**Outward shift of the neighbours, defect formation energy, density of states near the Fermi level and maximum shift of a host atom of point defects in crystals that contain gallium: calculated values**

The outward shift of the neighbours, defect formation energy, density of states near the Fermi level and maximum shift of a host atom of 8 point defects in crystals that contain gallium have been calculated with PBE, using GPAW 26.7.0. The results are collected in the following table.

| crystal | crystal structure | defect | mean outward shift of neighbours (Å) | defect formation energy (eV) | DOS within 0.4 eV of the Fermi level (states/eV per atom) | max. shift of a host atom (Å) |
|---|---|---|---|---|---|---|
| Sc2GaBi3 | P-6m2 | Bi vacancy (6-fold site), cell of 23 atoms | 0.1 | 2.440 | 0.638 | 0.1 |
| HfTiGa4 | I-4m2 | Ga-on-Ti antisite, cell of 24 atoms | 0.0 | 1.873 | 0.411 | 0.1 |
| YGa2 | P6/mmm | Y vacancy, cell of 23 atoms | 0.0 | 1.741 | 0.504 | 0.0 |
| LiYGa4 | P-6m2 | Y-on-Ga antisite (7-fold site), cell of 36 atoms | 0.3 | 1.626 | 0.275 | 1.3 |
| TaNbGa6 | C2/m | Ga vacancy (next to 8 Ga, 1 Nb and 3 Ta), cell of 23 atoms | −0.1 | 1.113 | 0.313 | 0.2 |
| GaAs | NiAs type | As-on-Ga antisite, cell of 36 atoms | 0.0 | 0.344 | 0.465 | 0.0 |
| Sc3Ga8Au3 | Immm | Au vacancy (10-fold site), cell of 27 atoms | −0.1 | 0.330 | 0.408 | 0.5 |
| Ga3Ge2 | R-3m | Ga vacancy (next to 6 Ga and 6 Ge), cell of 34 atoms | −0.1 | 0.090 | 0.429 | 0.2 |

Where the defect formation energy is higher, the outward shift of the neighbours is mostly larger too. Against the trend, a higher defect formation energy is found for the Ga-on-Ti antisite in HfTiGa4 than for the Y-on-Ga antisite in LiYGa4 (1.873 eV and 1.626 eV), whereas the outward shift of the neighbours of the Ga-on-Ti antisite in HfTiGa4 is smaller: 0.0 Å, compared with 0.3 Å. The lowest defect formation energy was calculated for the Ga vacancy in Ga3Ge2 and the highest for the Bi vacancy in Sc2GaBi3, with values of 0.090 eV and 2.440 eV respectively. Neutral defects are considered throughout, with energies referred to the pure elements as the source and sink of the exchanged atoms.